For 6 crystals of four elements we calculated the maximum atomic spin moment and formation energy with BEEF-vdW in VASP. The values are set out in the following table.

```
crystal            max. spin moment of an atom (μB)  formation energy (eV/atom)
FeCoPtMo (P4/nmm)                              2.80                       -0.10
Ti2MnCoSb2 (R3m)                               2.04                       -0.35
Ni4WMo3O16 (C2)                                1.55                       -1.62
Ti2FeCoSb2 (R3m)                               1.13                       -0.44
Al7Co4NiPt2 (Pm)                               0.73                       -0.69
Al7CoNi4Pt2 (Pm)                               0.58                       -0.72
```

Of the crystals listed, FeCoPtMo has the largest maximum atomic spin moment (2.80 μB) and Al7CoNi4Pt2 the smallest (0.58 μB). On the whole, crystals with a higher formation energy also have a larger maximum atomic spin moment. This does not hold for every pair. Al7Co4NiPt2 has the higher formation energy (-0.69 eV/atom against -1.62 eV/atom for Ni4WMo3O16), yet its maximum atomic spin moment is smaller: 0.73 μB against 1.55 μB.